## Mean nearest-neighbour distance, density and minimum direct gap of crystals that contain sulfur from calculation

Listed below are 15 crystals that contain sulfur with their mean nearest-neighbour distance, density and minimum direct gap, all calculated with PBE in VASP.

```
crystal,mean nearest-neighbour distance (Å),density (g/cm³),minimum direct gap (eV)
Mg5Se2S3 (R3m),2.490,2.54,2.68
SrLi4S2Br2 (P4/mmm),2.558,2.62,2.66
Sc2S3 (C2/m),2.564,2.88,1.55
NaAgS (I4/mmm),2.499,3.17,2.47
MgZnCd2S4 (I-4),2.430,3.88,1.76
Mg3Zn4Se5S2 (R3m),2.468,3.94,1.45
MgZn2Cd2S5 (C2/m),2.563,4.81,0.77
Ge3SnSe2S2 (Imm2),2.564,4.82,0.47
GaHgS2Cl (P2/m),2.526,4.91,0.91
SrCuBiS3 (Cmcm),2.571,5.47,1.55
CuBiS2 (I-42d),2.441,5.63,0.44
CdS (rock salt),2.750,5.77,1.55
Mg2Hg3Te4S (Cm),2.731,5.94,0.23
SnPb4S5 (R-3m),2.981,6.89,0.27
LuHS (P4/nmm),2.439,7.94,0.44
```

Among all entries, LuHS shows the highest density (7.94 g/cm³) and Mg5Se2S3 the lowest (2.54 g/cm³). Sorting by minimum direct gap shows a tendency: the larger the minimum direct gap, the lower the density, with some departures. For CdS (minimum direct gap 1.55 eV, density 5.77 g/cm³) and MgZn2Cd2S5 (minimum direct gap 0.77 eV, density 4.81 g/cm³), the tendency fails: the larger minimum direct gap belongs to CdS, yet its density is higher.